### On the formation energy and density of states near the Fermi level of crystals that contain lead

Calculations with the unnamed plane-wave code at the PBEsol level furnish the formation energy and density of states near the Fermi level of the 9 crystals that contain lead collected in the following table.

```
crystal    structure  formation energy (eV/atom)  DOS within 0.2 eV of the Fermi level (states/eV per atom)
Si2SnPbC2       Imm2                        0.23                                                      0.192
In4Sn3Pb       I-42m                        0.04                                                      0.523
GePbP2         I-42d                        0.11                                                      0.043
GeSn3Pb4          Cm                        0.21                                                      0.180
SiSnPb8           Cm                        0.33                                                      0.240
HfAg2PbO4      P-3m1                       −1.25                                                      0.402
Ga2Pb2Te5         Cm                       −0.18                                                      0.175
CuHgPb2O4     P4/mmm                       −0.74                                                      0.105
GeSnPb3C3       P3m1                        1.17                                                      0.185
```

At 0.523 states/eV per atom, the density of states near the Fermi level of In4Sn3Pb is the highest in the table, whereas that of GePbP2, at 0.043 states/eV per atom, is the lowest. The formation energy does not appear to follow the density of states near the Fermi level in any consistent way here. If one separates the 3 crystals that contain germanium from the others, the mean density of states near the Fermi level is 0.136 states/eV per atom in the first group and 0.273 states/eV per atom in the second.